Computed density, volume per atom and elastic constant C44 in crystals of space group P-3m1 that contain oxygen

This table holds the density, volume per atom and elastic constant C44 of 10 crystals of space group P-3m1 that contain oxygen. All values were computed in MACE at the MACE-MPA-0 level.

| crystal | density (g/cm³) | volume per atom (Å³) | C44 (GPa) |
|---|---|---|---|
| AlGa3Cu4O8 | 5.751 | 11.16 | 32 |
| LaLu2YO6 | 7.227 | 15.48 | 61 |
| HfTi2Pb3O9 | 8.662 | 13.29 | 72 |
| Zr4Al2CO | 5.524 | 16.79 | 80 |
| Ba3ZrSn2O9 | 6.572 | 14.90 | 84 |
| GdScO3 | 6.484 | 12.82 | 84 |
| Hf4Al2CO | 10.282 | 16.07 | 98 |
| Sr3Ti2SnO9 | 5.400 | 12.74 | 98 |
| Ti4Al2CO | 4.232 | 13.41 | 108 |
| HfNb2O6 | 7.893 | 10.76 | 126 |

Sorted by volume per atom, the crystals show no clear pattern in their elastic constants C44. The elastic constant C44 is highest for HfNb2O6 (126 GPa) and lowest for AlGa3Cu4O8 (32 GPa). The series Ti4Al2CO 108 GPa, Zr4Al2CO 80 GPa, Hf4Al2CO 98 GPa differs in one element only, taken from successive rows of one group. The elastic constant C44 shows no steady trend.